## Sheets that contain tungsten: layer spacing, band gap and mean nearest-neighbour distance

For 15 sheets that contain tungsten, the layer spacing, band gap and mean nearest-neighbour distance given here were calculated with r2SCAN+D3(BJ), using the unnamed plane-wave code.

| crystal | form | layer spacing (Å) | band gap (eV) | mean nearest-neighbour distance (Å) |
|---|---|---|---|---|
| Nb2W2MoS10 | 2 layers | 6.0471 | 0.0 | 2.4111 |
| NbWSeS3 | 2 layers | 6.1170 | 0.0 | 2.4369 |
| Cu2WP2Cl2 | 3 layers | 5.2037 | 0.0 | 2.2652 |
| NbW2S6 | 2 layers | 6.0640 | 0.0 | 2.4097 |
| NbWSe2S2 | 2 layers | 6.2071 | 0.0 | 2.4589 |
| WTeSe | 3 layers | 6.8144 | 0.3 | 2.6002 |
| W2TeS3 | 2 layers | 6.5960 | 0.7 | 2.4538 |
| WMoO4 | 3 layers | 4.9910 | 1.0 | 2.0178 |
| WMoTe4 | 4 layers | 7.0986 | 1.0 | 2.7189 |
| WMoTe2S2 | 2 layers | 6.9094 | 1.0 | 2.5059 |
| WS2 | 5 layers | 6.2049 | 1.2 | 2.4046 |
| WMoSe3S | 2 layers | 6.4787 | 1.2 | 2.4668 |
| W2Mo3Se7S3 | 2 layers | 6.4631 | 1.3 | 2.4658 |
| W2MoSeS5 | 2 layers | 6.2792 | 1.3 | 2.4139 |
| HfW2O8 | 2 layers | 5.9421 | 4.3 | 1.7894 |

Where the mean nearest-neighbour distance is larger, the layer spacing is mostly larger as well. For Nb2W2MoS10 (mean nearest-neighbour distance 2.4111 Å, layer spacing 6.0471 Å) and WS2 (mean nearest-neighbour distance 2.4046 Å, layer spacing 6.2049 Å), the tendency fails: the larger mean nearest-neighbour distance belongs to Nb2W2MoS10, yet its layer spacing is smaller.